## Computed maximum atomic spin moment, density and volume per atom for a set of crystals that contain barium

For 7 crystals that contain barium, the maximum atomic spin moment, density and volume per atom were computed with HSE06 using VASP, and the results are collected in the following table. Unlike the other columns, the mean atomic mass is obtained directly from the composition.

```
crystal            max. spin moment of an atom (μB)  density (g/cm³)  volume per atom (Å³)  mean atomic mass (u)
Ba2LuRuO6 (Fm-3m)                             2.141            7.565                14.194                    65
Ba2RuBiO6 (Fm-3m)                             2.201            7.461                15.150                    68
Ba2LaRuO6 (P-1)                               2.196            6.539                15.506                    61
Ba2LaRuO6 (R-3)                               2.195            6.534                15.518                    61
Ba4TiRuO8 (Cmmm)                              1.477            6.424                15.256                    59
Ba2ScRuO6 (Fm-3m)                             2.113            6.415                13.375                    52
BaNaVF6 (P312)                                1.869            3.621                16.575                    36
```

The lowest density was calculated for BaNaVF6, 3.621 g/cm³, whereas Ba2LuRuO6 reaches the highest density in the set, 7.565 g/cm³. The mean atomic masses roughly follow the densities, with the higher mean atomic masses found mostly among the crystals of higher density. This does not hold for Ba2LuRuO6 compared with Ba2RuBiO6. With a higher density, 7.565 g/cm³ versus 7.461 g/cm³, Ba2LuRuO6 nonetheless has a lower mean atomic mass, 65 u versus 68 u.